The table lists maximum shift of a host atom, defect formation energy and outward shift of the neighbours for 15 point defects in crystals that contain phosphorus. All values were calculated with MACE-MPA-0+D3(BJ) in MACE 0.3.16.

```
crystal     crystal structure                                                                  defect  max. shift of a host atom (Å)  defect formation energy (eV)  mean outward shift of neighbours (Å)
Al5AsP4                   R3m                              Al vacancy (site 3 of 5), cell of 69 atoms                           0.17                         3.612                                 -0.15
Al5GaAs2P4               P3m1                        Ga-on-P antisite (site 1 of 4), cell of 36 atoms                           0.12                         2.507                                  0.09
BP                          –                                      B vacancy, sheet, cell of 31 atoms                           0.10                         2.637                                 -0.10
ZrPCl                    P3m1  Cl vacancy, +2.4% biaxial strain in the (0001) plane, cell of 26 atoms                           0.10                         3.694                                  0.10
GaIn4As2P3                R3m                        P-on-In antisite (site 1 of 4), cell of 30 atoms                           0.19                         1.585                                 -0.14
MgSnP2                  I-42d                                     Mg-on-Sn antisite, cell of 32 atoms                           0.10                        -0.173                                 -0.04
Ga3InB2P6                P3m1                               P vacancy (site 1 of 6), cell of 35 atoms                           0.69                         1.747                                  0.52
Al2SbP                  P-4m2                                     Al-on-Sb antisite, cell of 32 atoms                           0.14                         1.577                                 -0.09
Al3BAs2P2                P3m1                              P vacancy (next to 4 Al), cell of 31 atoms                           0.29                         3.319                                 -0.28
Al3As2P                  P3m1                                             P vacancy, cell of 23 atoms                           0.52                         3.569                                 -0.28
AlInSbP                  Pmm2                                     Al-on-In antisite, cell of 32 atoms                           0.15                        -0.294                                 -0.15
Ga5As4P                   R3m                        P-on-As antisite (site 4 of 4), cell of 30 atoms                           0.08                        -0.216                                 -0.08
Al4Ga2As5P                 Cm                       As-on-Al antisite (site 4 of 4), cell of 36 atoms                           0.07                         1.623                                  0.05
AlInP2                    R3m                                      P-on-Al antisite, cell of 28 atoms                           0.15                         2.536                                 -0.05
AlGa2P3                  C2/m                      P vacancy (next to 3 Ga and 1 P), cell of 23 atoms                           0.56                         2.194                                 -0.24
```

No clear relation between the maximum shift of a host atom and the defect formation energy is seen in this table. The defect formation energy ranges from -0.294 eV for the Al-on-In antisite in AlInSbP to 3.694 eV for the Cl vacancy in ZrPCl.

All defects are taken as neutral, with energies referred to exchange of atoms with the pure elements.